# Table of elastic constant C11, elastic constant C33 and mean nearest-neighbour distance for crystals that contain calcium

For 12 crystals that contain calcium, the elastic constant C11, elastic constant C33 and mean nearest-neighbour distance were calculated with SevenNet-0 using SevenNet and are given below.

```
crystal     structure  C11 (GPa)  C33 (GPa)  mean nearest-neighbour distance (Å)
Ca2TiNbO6      P4/mmm     262.04        314                                 2.14
CaSnSO2        P4/mmm     255.96        165                                 2.30
CaTa2O6      P4_2/mnm     226.06        344                                 2.04
CaSnO3            R-3     214.98        168                                 2.13
Ca2ZrTiO6        P4mm     181.03         48                                 2.00
CaZn5O6            R3     166.47        139                                 2.02
CaYPS          P4/mmm     125.84        130                                 2.84
Ca2MgAsN       P4/mmm     119.13        154                                 2.45
Ca3SeO2         P-3m1     113.41        122                                 2.56
CaLi4CdSn2       R-3m      49.45         53                                 2.84
Ca4As2S          P3m1      40.14         42                                 2.78
CaTi2Sn2       P4/nmm      38.37         97                                 2.93
```

The mean nearest-neighbour distance ranges from 2.00 Å for Ca2ZrTiO6 to 2.93 Å for CaTi2Sn2. The elastic constant C11 and the mean nearest-neighbour distance tend to run in opposite directions: a higher elastic constant C11 usually comes with a smaller mean nearest-neighbour distance. The tendency fails for Ca2TiNbO6 and Ca2ZrTiO6. Although Ca2TiNbO6 has the higher elastic constant C11, 262.04 GPa against 181.03 GPa, its mean nearest-neighbour distance of 2.14 Å is larger than the 2.00 Å of Ca2ZrTiO6. CaSnSO2 is also an exception: its elastic constant C11 is higher than that of CaZn5O6 (255.96 GPa against 166.47 GPa), yet its mean nearest-neighbour distance is larger (2.30 Å against 2.02 Å).